## How crystals that contain tantalum compare: mean nearest-neighbour distance and formation energy

VASP 6.6.1 was used to compute the mean nearest-neighbour distance and formation energy of 11 crystals that contain tantalum with r2SCAN. The table collects the results.

| crystal | structure | mean nearest-neighbour distance (Å) | formation energy (eV/atom) |
|---|---|---|---|
| Ta2MoO8 | Cmm2 | 1.8788 | -2.7264 |
| TaNbW2O8 | Pm | 1.9840 | -2.3945 |
| TaNbSb2O10 | Pm | 1.9148 | -2.2221 |
| TaSbO5 | Cmmm | 1.9021 | -2.0605 |
| TaNb3As4 | Cm | 2.6204 | -0.7560 |
| HfTa2W2C5 | C2/m | 2.1768 | -0.4710 |
| Ta3Al3C5 | P6_3/mmc | 2.0827 | -0.4228 |
| ZrTa7Si8 | Pmmm | 2.5952 | -0.2521 |
| ScTaGa2Ag2 | Pmc2_1 | 2.6107 | -0.2029 |
| TaRu | R-3m | 2.7057 | -0.0307 |
| TaSiC | P3_212 | 2.3223 | 0.4397 |

TaSiC has the highest formation energy in the table, at 0.4397 eV/atom. Ta2MoO8 has the lowest, at -2.7264 eV/atom. As a rule, the mean nearest-neighbour distance goes up with the formation energy. It is a tendency, not a law. The tendency does not hold for TaSiC and TaNb3As4. With 0.4397 eV/atom against -0.7560 eV/atom, TaSiC has the higher formation energy, but with 2.3223 Å against 2.6204 Å, its mean nearest-neighbour distance is smaller. The 4 crystals that contain oxygen have a mean formation energy of -2.3509 eV/atom. The others average -0.2423 eV/atom.